The minimum direct gaps of crystals of space group P6_222 from calculation

For 6 crystals of space group P6_222, the table gives the minimum direct gaps as calculated with PBE in CP2K. Structural relaxation was carried out beforehand with PBEsol. The mean atomic mass is not computed but derived from the chemical formula.

| crystal | mean atomic mass (u) | minimum direct gap (eV) |
|---|---|---|
| SiSe2 | 62.0 | 0.867 |
| TiO2 | 26.6 | 3.473 |
| SnO2 | 50.2 | 1.954 |
| GeO2 | 34.9 | 3.219 |
| MoSn2 | 111.1 | 0.316 |
| SiS2 | 30.7 | 1.900 |

Of all entries, TiO2 has the largest minimum direct gap and MoSn2 the smallest minimum direct gap, with 3.473 eV and 0.316 eV. Crystals with a larger minimum direct gap tend to have a lower mean atomic mass. Compared with SiS2, SnO2 has the larger minimum direct gap (1.954 eV against 1.900 eV), yet its mean atomic mass is higher, at 50.2 u against 30.7 u. For the 3 crystals that contain oxygen, the mean minimum direct gap is 2.882 eV, compared with 1.028 eV for the rest.